# Results for crystals of two elements: volume per atom and net spin moment per atom

The following 13 crystals of two elements are shown with volume per atom and net spin moment per atom. The calculations used PBEsol and were run in the unnamed code.

```
crystal,structure,volume per atom (Å³),net moment per atom (μB)
HoN,rock salt,13.9,2.00
FePd,C2/m,13.2,1.59
ErV,WC type,18.8,1.42
CoO,rock salt,9.0,1.37
Co9Mo,P-6m2,10.9,1.33
Th2Co17,R-3m,12.4,1.21
CoRh,WC type,12.3,1.19
CrF3,R-3c,11.6,0.75
MoO2,rutile,11.2,0.62
CoCu3,Cmcm,11.1,0.39
CoW,WC type,13.1,0.19
TiIn2,P4/mmm,23.8,0.16
CoAu4,I4/m,15.9,0.00
```

The volume per atom does not follow the net spin moment per atom in any clear way. At 2.00 μB, the net spin moment per atom of HoN is the largest here. The net spin moment per atom of CoAu4, 0.00 μB, is the smallest.